The table lists the density and volume per atom of 14 crystals of space group R3m that contain arsenic, calculated with PET-OMAD-S in UPET. The mean atomic mass is not a calculated result but follows from the formula.

| crystal | density (g/cm³) | mean atomic mass (u) | volume per atom (Å³) |
|---|---|---|---|
| Al3In2As2P3 | 3.936 | 55 | 23.3 |
| Al2SbAs | 4.012 | 63 | 25.9 |
| Al3GaAs2N2 | 4.272 | 41 | 16.0 |
| Al2GaInBAs5 | 4.711 | 62 | 22.0 |
| Al2In2Sb3As | 4.984 | 90 | 30.1 |
| AlGa2InAs4 | 5.001 | 73 | 24.1 |
| GaInAsP | 5.008 | 73 | 24.1 |
| Al2In3Sb3As2 | 5.118 | 91 | 29.6 |
| Ga4InAs5 | 5.356 | 77 | 23.8 |
| In4As3P | 5.392 | 89 | 27.5 |
| Ga3B2SbAs4 | 5.465 | 65 | 19.8 |
| Ga5Sb3As2 | 5.482 | 86 | 26.2 |
| Ga4In3As5N2 | 5.707 | 73 | 21.3 |
| Bi4Sb3As | 8.467 | 160 | 31.3 |

A higher mean atomic mass tends to go with a larger volume per atom. Against this tendency, Ga4InAs5 has a higher mean atomic mass than Al2SbAs (77 u against 63 u) and yet a smaller volume per atom (23.8 Å³ against 25.9 Å³). Bi4Sb3As has the largest volume per atom, 31.3 Å³, and Al3GaAs2N2 the smallest, 16.0 Å³.